### Calculated lattice parameter b, maximum zone-centre phonon frequency without LO shift and lattice parameter c for crystals of space group Fmm2 that contain sulfur

For 7 crystals of space group Fmm2 that contain sulfur, the lattice parameter b, maximum zone-centre phonon frequency without LO shift and lattice parameter c given below were calculated with r2SCAN using the unnamed code.

```
crystal	b (Å)	max. phonon at Γ, no LO shift (cm⁻¹)	c (Å)
MgCu2SiSe2S2	7.8324	467.1	10.546
CdCu2SiSe2S2	7.9262	463.2	10.579
Sn2Se3S	8.9661	358.7	8.947
Pb2Se3S	9.0504	369.6	9.054
Li3PSe2S2	9.2640	543.6	8.261
Na3PSe2S2	10.5368	544.9	7.271
K3PSe2S2	11.7955	546.1	7.963
```

K3PSe2S2 has the highest maximum zone-centre phonon frequency without LO shift in the table, 546.1 cm⁻¹, and Sn2Se3S the lowest, 358.7 cm⁻¹. The lattice parameter b and the maximum zone-centre phonon frequency without LO shift tend to rise together: a larger lattice parameter b usually means a higher maximum zone-centre phonon frequency without LO shift.

For Sn2Se3S and MgCu2SiSe2S2, the lattice parameter b is 8.9661 Å and 7.8324 Å, and the maximum zone-centre phonon frequency without LO shift is 358.7 cm⁻¹ and 467.1 cm⁻¹. Here the crystal with the larger lattice parameter b has the lower maximum zone-centre phonon frequency without LO shift, against the tendency. A mean maximum zone-centre phonon frequency without LO shift of 544.9 cm⁻¹ holds for the 3 crystals that contain phosphorus, against 414.6 cm⁻¹ for the rest.